For 11 crystals of three elements, PBE+U calculations in VASP yield the band gaps shown in the table. Before these runs, PBE relaxes each crystal structure. The mean atomic mass does not come from the calculations. It follows directly from the formula.

```
crystal	band gap (eV)	mean atomic mass (u)
LuYIn2 (Heusler)	0.00	123
LuTaO4 (P2/c)	4.31	70
GdTaO4 (P2/c)	3.99	67
HfTiO2 (P-6)	0.00	65
AlAuO2 (R-3m)	0.00	64
Ta3NbO10 (Pmm2)	1.79	57
ZnGeP2 (Pna2_1)	1.04	50
ZnSiP2 (I-42d)	1.40	39
ZnSiP2 (Pmn2_1)	0.00	39
ZnSiP2 (P-4m2)	0.82	39
CaTiO3 (I4/mcm)	2.85	27
```

Averaged over the 3 crystals that contain tantalum, the band gap is 3.36 eV. The other crystals average 0.76 eV. Across the table, the mean atomic mass and the band gap vary without a clear connection.